### Computed formation energy and volume per atom of crystals that contain carbon

The table lists 16 crystals that contain carbon. For each, it gives the formation energy and volume per atom. The values were calculated with PBEsol in VASP.

| crystal | formation energy (eV/atom) | volume per atom (Å³) |
|---|---|---|
| In4C3 (R-3m) | 0.9759 | 16.72 |
| Ta5NbC6 (Pmmm) | -0.6655 | 10.98 |
| Ta3C2 (P6_3/mmc) | -0.3836 | 13.07 |
| Si3Ge2C3 (Fmm2) | 0.2856 | 13.16 |
| Zr2TaSi3C6 (P3m1) | -0.0411 | 12.78 |
| Ta4C3 (R3m) | -0.6315 | 12.14 |
| HfTaWC3 (P3m1) | -0.5520 | 11.06 |
| V4GeSnC4 (P3m1) | 0.2495 | 13.23 |
| CS2 (Ima2) | 0.5509 | 19.01 |
| Zr2Hf2CN3 (P-3m1) | -1.6573 | 11.80 |
| Si2GeC3 (I-4m2) | -0.0534 | 10.84 |
| Ti8CN3 (P2/m) | -1.2941 | 12.24 |
| ZrHfSiC (R3m) | -0.7933 | 15.50 |
| Ga2InAg3C3 (P-62m) | 0.6603 | 15.76 |
| K6CO (P-6m2) | 0.3831 | 29.46 |
| Al2TeC (R3m) | 0.0689 | 18.98 |

The highest formation energy belonged to In4C3. It came to 0.9759 eV/atom. The lowest belonged to Zr2Hf2CN3, at -1.6573 eV/atom. Formation energy and volume per atom tended to rise together. A higher formation energy usually came with a larger volume per atom. The tendency failed for Si2GeC3 and Ti8CN3. Si2GeC3 had a higher formation energy (-0.0534 eV/atom against -1.2941 eV/atom). But its volume per atom of 10.84 Å³ was smaller than the 12.24 Å³ of Ti8CN3. The same happened with Zr2TaSi3C6 and ZrHfSiC. Zr2TaSi3C6 had a higher formation energy (-0.0411 eV/atom for Zr2TaSi3C6, -0.7933 eV/atom for ZrHfSiC). But its volume per atom was smaller, at 12.78 Å³ compared with 15.50 Å³.